Crystals that contain fluorine: maximum atomic spin moment, volume per atom and band gap

We run VASP 6.6.1 with PBE on 10 crystals that contain fluorine and report their calculated maximum atomic spin moment, volume per atom and band gap in the table. The mean atomic mass does not come from the calculations but follows from the formula.

```
crystal           max. spin moment of an atom (μB)  volume per atom (Å³)  band gap (eV)  mean atomic mass (u)
MgMnF4 (Cmmm)                                4.583                12.448          2.418                 25.87
CaMnI2F2 (R-3m)                              4.439                34.143          1.714                 64.47
MnZnF4 (Cmmm)                                4.575                12.901          1.220                 32.72
Mn2PF (R-3m)                                 3.812                14.928          0.895                 39.96
TiF2 (fluorite)                              1.699                11.665          0.436                 28.62
Ti2Ni2N3F3 (R3)                              1.365                11.482          0.270                 31.21
KCoF3 (P4/mmm)                               2.659                13.798          0.000                 31.01
BaCuF4 (Cmc2_1)                              0.724                15.224          0.000                 46.14
MgCuF4 (Cmmm)                                0.747                11.566          0.000                 27.31
Mn3O2F4 (Pmn2_1)                             4.187                11.846          0.000                 30.31
```

Crystals with a higher mean atomic mass mostly have a larger volume per atom as well. Ti2Ni2N3F3 and MgMnF4 run against this tendency: Ti2Ni2N3F3 has the higher mean atomic mass of the two (31.21 u against 25.87 u), yet its volume per atom, 11.482 Å³, is smaller than that of MgMnF4, 12.448 Å³. At 34.143 Å³, the volume per atom of CaMnI2F2 exceeds that of every other crystal here, and at 11.482 Å³, the volume per atom of Ti2Ni2N3F3 falls below all the rest.